## A comparison of ionisation energy, band gap and electron affinity among films that contain hafnium

For 13 films that contain hafnium, the ionisation energy, band gap and electron affinity were calculated with LDA using SIESTA 5.4.2, and the results are collected in the following table. Structural relaxation had been carried out with PBEsol before the properties were calculated.

| crystal | crystal structure | film | ionisation energy (eV) | band gap (eV) | electron affinity (eV) |
|---|---|---|---|---|---|
| Sr2ZrHfN4(010) | C2/m | 8.3 Å | 2.3 | 0.3 | 1.93 |
| HfSiC2(11-20) | R3m | 9.8 Å | 3.8 | 0.8 | 3.03 |
| HfTiC2(10-10) | R-3m | 3.6 Å | 3.9 | 0.4 | 3.54 |
| HfTiO4(001) | P2_1 | 15.1 Å | 4.6 | 2.5 | 2.09 |
| Rb2CaHfSe4(010) | C2/m | 4.0 Å | 5.1 | 2.4 | 2.67 |
| HfSO(001) | P2_13 | 11.3 Å | 5.2 | 2.0 | 3.19 |
| Y2Hf2O7(010) | C2/m | 14.1 Å | 5.7 | 3.6 | 2.14 |
| SrHfO3(100) | Pnma | 11.5 Å | 6.0 | 3.8 | 2.18 |
| ZrHfO4(010) | P2_1/m | 3.6 Å | 6.3 | 3.5 | 2.80 |
| HfGeO4(001) | I4_1/a | 5.2 Å | 7.6 | 3.3 | 4.27 |
| HfO2(100) | Pca2_1 | 5.2 Å | 7.6 | 3.9 | 3.67 |
| HfSnO4(010) | Cmmm | 6.8 Å | 7.8 | 2.5 | 5.30 |
| HfSiO4(110) | I4_1/amd | 7.0 Å | 8.1 | 4.1 | 3.94 |

Among all entries, the largest band gap is found for HfSiO4(110) and the smallest band gap for Sr2ZrHfN4(010), with values of 4.1 eV and 0.3 eV respectively. The band gap and the ionisation energy broadly rise together. Where the band gap is larger, the ionisation energy is usually higher too. Comparing SrHfO3(100) with HfSnO4(010) shows a departure from the tendency: SrHfO3(100) has the larger band gap (3.8 eV versus 2.5 eV) but the lower ionisation energy (6.0 eV versus 7.8 eV). A further exception is found in HfTiO4(001) and HfSO(001). With 2.5 eV, HfTiO4(001) has a larger band gap than HfSO(001), which has 2.0 eV, but the ionisation energy of HfTiO4(001), 4.6 eV, is lower than the 5.2 eV of HfSO(001). For the 9 crystals that contain oxygen, the band gap averages 3.2 eV. The remaining entries average 1.0 eV.